Effective hole mass, mean nearest-neighbour distance, formation energy and density for a set of crystals that contain gallium

Below are 15 crystals that contain gallium. Their effective hole mass, mean nearest-neighbour distance, formation energy and density come from PBEsol calculations run in Quantum ESPRESSO 7.5.

| crystal | hole mass (mₑ) | mean nearest-neighbour distance (Å) | formation energy (eV/atom) | density (g/cm³) |
|---|---|---|---|---|
| Ba3NbGa3Si2O14 (P321) | 3.07 | 1.857 | -2.6932 | 5.1 |
| ScGa2BiO6 (R3) | 1.96 | 1.999 | -2.1167 | 7.2 |
| GaInCu2W4O16 (C2) | 1.72 | 1.890 | -1.8633 | 8.1 |
| AlGaSe3 (Pmn2_1) | 0.89 | 2.371 | -0.5477 | 4.3 |
| Al6GaBN8 (Pm) | 0.83 | 1.810 | -1.2458 | 3.7 |
| Ga4TeSeS2 (Pm) | 0.67 | 2.377 | -0.4422 | 4.5 |
| GaCuS2 (P6_3/mmc) | 0.60 | 2.194 | -0.3933 | 4.3 |
| YSc2GaN4 (I4/mmm) | 0.41 | 2.174 | -1.4481 | 5.4 |
| AlGaAsP (R3m) | 0.22 | 2.386 | -0.4123 | 3.9 |
| AlGaIn2P4 (R3m) | 0.21 | 2.418 | -0.3162 | 4.1 |
| Al3GaIn2As3P3 (Cm) | 0.20 | 2.413 | -0.3655 | 4.2 |
| AlGaAu2S4 (I-4) | 0.19 | 2.324 | -0.4908 | 6.2 |
| Ga2AsP (Pmn2_1) | 0.17 | 2.375 | -0.3437 | 4.8 |
| AlGa4As4P (I-4m2) | 0.13 | 2.426 | -0.3474 | 4.8 |
| AlGa4Sb5 (I-4) | 0.05 | 2.645 | -0.1226 | 5.3 |

Of the crystals in the table, Ba3NbGa3Si2O14 has the largest effective hole mass, 3.07 mₑ, and AlGa4Sb5 the smallest, 0.05 mₑ. On the whole, the effective hole mass falls as the formation energy rises: where the formation energy is higher, the effective hole mass tends to be smaller. Compare GaCuS2 and AlGaAu2S4: the formation energy is -0.3933 eV/atom for GaCuS2 and -0.4908 eV/atom for AlGaAu2S4, while the effective hole mass is 0.60 mₑ and 0.19 mₑ. So here the higher formation energy goes with the larger effective hole mass. Split by whether they contain oxygen, the crystals give mean effective hole masses of 2.25 mₑ (the 3 that do) and 0.38 mₑ (the rest).